Computed volume per atom, density and band gap of selected crystals of three elements

In the table, calculated values of the volume per atom, density and band gap are given for 10 crystals of three elements. The calculations were performed with VASP at the PBE level.

```json
[
  {"crystal": "ZnRh2O4", "structure": "spinel", "volume per atom (Å³)": 11.4, "density (g/cm³)": 7.0, "band gap (eV)": 0.856},
  {"crystal": "Al3GaO6", "structure": "R32", "volume per atom (Å³)": 9.1, "density (g/cm³)": 4.5, "band gap (eV)": 4.569},
  {"crystal": "Al4NiCu3", "structure": "R3", "volume per atom (Å³)": 13.4, "density (g/cm³)": 5.5, "band gap (eV)": 0.000},
  {"crystal": "Ge3Sn3C2", "structure": "R3m", "volume per atom (Å³)": 20.6, "density (g/cm³)": 6.0, "band gap (eV)": 0.000},
  {"crystal": "SrCd2P2", "structure": "P-3m1", "volume per atom (Å³)": 24.4, "density (g/cm³)": 5.1, "band gap (eV)": 0.711},
  {"crystal": "BaIn2As2", "structure": "P6_3/mmc", "volume per atom (Å³)": 31.4, "density (g/cm³)": 5.5, "band gap (eV)": 0.000},
  {"crystal": "SnBrCl", "structure": "P4/nmm", "volume per atom (Å³)": 30.4, "density (g/cm³)": 4.3, "band gap (eV)": 2.430},
  {"crystal": "Li2MnCl4", "structure": "I4/mmm", "volume per atom (Å³)": 19.8, "density (g/cm³)": 2.5, "band gap (eV)": 2.408},
  {"crystal": "CoNiGe4", "structure": "P4/nmm", "volume per atom (Å³)": 15.5, "density (g/cm³)": 7.3, "band gap (eV)": 0.000},
  {"crystal": "VRe2Sn", "structure": "Ama2", "volume per atom (Å³)": 16.1, "density (g/cm³)": 14.0, "band gap (eV)": 0.000}
]
```

Crystals with a larger band gap tend to have a lower density. ZnRh2O4 goes against this: its band gap is larger than that of Al4NiCu3 (0.856 eV against 0.000 eV), yet its density is higher (7.0 g/cm³ against 5.5 g/cm³). It is known that PBE usually gives slightly larger volumes than measured, which leads to slightly too low densities.